The defect formation energy and maximum shift of a host atom of 9 point defects in crystals that contain indium are shown below. They were computed with SevenNet 0.13.0 at the SevenNet-l3i5 level.

| crystal | crystal structure | defect | defect formation energy (eV) | max. shift of a host atom (Å) |
|---|---|---|---|---|
| InN | rock salt | F interstitial, cell of 33 atoms | 0.248 | 1.64 |
| GaInN2 | P3m1 | N interstitial, cell of 37 atoms | 2.096 | 0.61 |
| In2Si2O7 | C2/m | O vacancy (site 1 of 3), cell of 32 atoms | 5.064 | 0.59 |
| GaInP2 | R3m | P vacancy (next to 3 Ga and 1 In), cell of 27 atoms | 2.595 | 0.37 |
| Al2GaIn3Sb6 | P-4m2 | In vacancy (site 2 of 2), cell of 23 atoms | 1.390 | 0.34 |
| AlIn2P3 | P3m1 | F interstitial, cell of 25 atoms | −2.808 | 0.27 |
| In3Sb2As | I-4m2 | As vacancy, cell of 29 atoms | 1.921 | 0.19 |
| Ga5In2P7 | Imm2 | Ga-on-P antisite (site 1 of 4), cell of 28 atoms | 1.419 | 0.17 |
| Al2InN3 | P3m1 | In vacancy (site 1 of 2), cell of 35 atoms | 5.489 | 0.07 |

No clear link between the maximum shift of a host atom and the defect formation energy appears in these data.

The defects are neutral. Their energies are for atoms exchanged with the pure elements.